Calculated values (PBE, CP2K) of the band gaps are tabulated for 6 crystals of space group Pca2_1. Relaxation of the structures had been done with PBEsol in advance. Values of mean atomic mass follow directly from the chemical formula.

```
crystal  band gap (eV)  mean atomic mass (u)
PdTeS             0.00                 88.69
ZrSe2             0.51                 83.06
PdSeS             0.00                 72.48
MnTeS             0.00                 71.53
ZrS2              0.89                 51.78
NaGeNO            3.00                 31.41
```

A tendency is seen for the band gap to be smaller in crystals whose mean atomic mass is higher. Against the tendency, the band gap of ZrSe2 is larger than that of MnTeS (0.51 eV against 0.00 eV), although ZrSe2 has the higher mean atomic mass (83.06 u against 71.53 u).